Crystals that contain selenium: band gaps

For 10 crystals that contain selenium, the band gaps are given in the following table. The values were obtained from calculations with LDA (VWN) in FLEUR. A different method, PBEsol, had been used to relax the crystal structures before these calculations were made. It should be kept in mind that the mean atomic mass follows from the formula and is not a result of the calculations.

```
crystal,mean atomic mass (u),band gap (eV)
Ca5Se4O (I4/mmm),53,1.55
Mg2Cd2Te3Se (Fmm2),92,1.22
CdSn2TeSe2 (C2),106,0.00
ZrSe2 (P4_2/nmc),83,0.35
Pb4TeSe2S (C2/m),143,0.30
HgSe (P3_121),140,0.51
BeCd3Se2S2 (Cmm2),71,1.14
CdSn2TeSe2 (Imm2),106,0.00
ZnCd2SeS2 (I-4m2),72,0.81
WSe3 (ReO3 type),105,0.00
```

In general, the mean atomic mass tends to be lower where the band gap is larger. This is a tendency, not a strict rule. The trend does not hold everywhere. Compared with WSe3, HgSe has a larger band gap (0.51 eV against 0.00 eV), but its mean atomic mass is higher (140 u against 105 u).